# Table of distance to the site's neighbours and density of states near the Fermi level for point defects in crystals that contain silicon

The table below lists the distance to the site's neighbours and density of states near the Fermi level of 9 point defects in crystals that contain silicon, as calculated with PBEsol in VASP.

| crystal | crystal structure | defect | mean distance to neighbours (Å) | DOS within 0.4 eV of the Fermi level (states/eV per atom) |
|---|---|---|---|---|
| SrSi2 | I4_1/amd | Ca-doped, cell of 30 atoms | 3.2235 | 0.29 |
| CoNi3Si4 | R3 | Zn-doped, cell of 32 atoms | 2.5156 | 0.38 |
| SiGe2Sn | R3m | 25% C | 2.2297 | 0.12 |
| Si3GeC2 | Cm | In-doped, cell of 24 atoms | 2.1642 | 0.12 |
| NbSi2 | P6_422 | Mo-doped, cell of 27 atoms | 2.6664 | 0.33 |
| MoSiC2 | R3m | Al-doped, cell of 28 atoms | 2.0236 | 0.43 |
| WSi2 | I4/mmm | Mo-doped, −1.2% biaxial strain in the (001) plane, cell of 27 atoms | 2.5938 | 0.13 |
| CoNiSi2 | Pmn2_1 | 25% Zn | 2.5180 | 0.34 |
| Pd2SiGe | P2_1/m | 12.5% Zn | 2.6352 | 0.26 |

With almost the same distance to the site's neighbours (2.5938 Å against 2.6352 Å), Mo-doped WSi2 and Pd2SiGe with 12.5% Zn still differed markedly in density of states near the Fermi level (0.13 states/eV per atom against 0.26 states/eV per atom). Across these crystals, the density of states near the Fermi level varied without any evident pattern with respect to the distance to the site's neighbours. The 3 crystals that contain germanium had a mean density of states near the Fermi level of 0.17 states/eV per atom, compared with 0.32 states/eV per atom for the others.